Here are the density of states near the Fermi level and maximum atomic spin moment for 15 single layers. All values were calculated with PBEsol, using Quantum ESPRESSO.

\begin{tabular}{lrr}
\hline
crystal & DOS within 0.2 eV of the Fermi level (states/eV per atom) & max. spin moment of an atom (μB) \\
\hline
V3Se4 & 1.0 & 2.0 \\
FeRhO4 & 0.9 & 1.8 \\
NiCuBr4 & 0.7 & 1.3 \\
Fe2PCl & 0.7 & 2.1 \\
VWTe4 & 0.6 & 0.4 \\
NbVTe4 & 0.6 & 1.1 \\
VMoTe3Se & 0.6 & 0.6 \\
VPtTe2Se2 & 0.6 & 0.8 \\
ZrVSe2S2 & 0.5 & 0.9 \\
HfVTe2Se2 & 0.5 & 1.3 \\
VW2Se2S4 & 0.5 & 0.0 \\
HfVSe2S2 & 0.4 & 1.0 \\
Ti2Br3Cl3 & 0.4 & 0.7 \\
MgCuBr3Cl & 0.4 & 0.4 \\
TiPS4 & 0.4 & 0.3 \\
\hline
\end{tabular}

Fe2PCl has the largest maximum atomic spin moment in the table, 2.1 μB, and VW2Se2S4 the smallest, 0.0 μB. There is a general tendency for the maximum atomic spin moment and the density of states near the Fermi level to rise together, though not in every case. HfVSe2S2 and VWTe4 go against this. The maximum atomic spin moment of HfVSe2S2 is larger (1.0 μB against 0.4 μB), but its density of states near the Fermi level is lower than that of VWTe4 (0.4 states/eV per atom against 0.6 states/eV per atom). A further case is HfVTe2Se2 compared with VMoTe3Se. Their maximum atomic spin moment values are 1.3 μB and 0.6 μB, so the larger maximum atomic spin moment belongs to HfVTe2Se2, while their density of states near the Fermi level values are 0.5 states/eV per atom and 0.6 states/eV per atom, which means the density of states near the Fermi level of HfVTe2Se2 is lower.